Included here are 13 crystals of space group P4/mmm that contain oxygen, each with its density, lattice parameter a and maximum atomic spin moment. The calculations were carried out in SIESTA 5.4.2 at the PBEsol level. Not every crystal in this data set has necessarily been made. The calculations do not settle that question, and some entries are purely theoretical.

| crystal | density (g/cm³) | a (Å) | max. spin moment of an atom (μB) |
|---|---|---|---|
| BaCo2Bi2O | 8.881 | 3.7548 | 1.2 |
| NbFePb2O6 | 8.685 | 3.9612 | 3.3 |
| Ba2CoHgO4 | 7.284 | 3.7574 | 1.7 |
| ZnCuO2 | 7.143 | 2.9812 | 0.0 |
| Ba2NbFeO6 | 6.536 | 4.0036 | 3.4 |
| NbFeSn2O6 | 6.516 | 3.9442 | 3.0 |
| Sr2ZrRuO6 | 5.894 | 4.0239 | 0.9 |
| K3VBi2O9 | 5.664 | 4.1457 | 0.3 |
| SrFeO2 | 5.632 | 3.8634 | 2.8 |
| Sr2MnAlO6 | 5.433 | 3.7729 | 2.1 |
| CaCoO2 | 4.845 | 3.7665 | 1.7 |
| Ca2NbFeO6 | 4.620 | 3.8890 | 2.5 |
| CaMnO2 | 4.331 | 3.2619 | 4.6 |

Across the set, maximum atomic spin moment ranges from 0.0 μB for ZnCuO2 to 4.6 μB for CaMnO2. No consistent link between maximum atomic spin moment and density is apparent in these data. Of the crystals in the table, 5 contain iron. Their mean maximum atomic spin moment is 3.0 μB, whereas the others average 1.6 μB.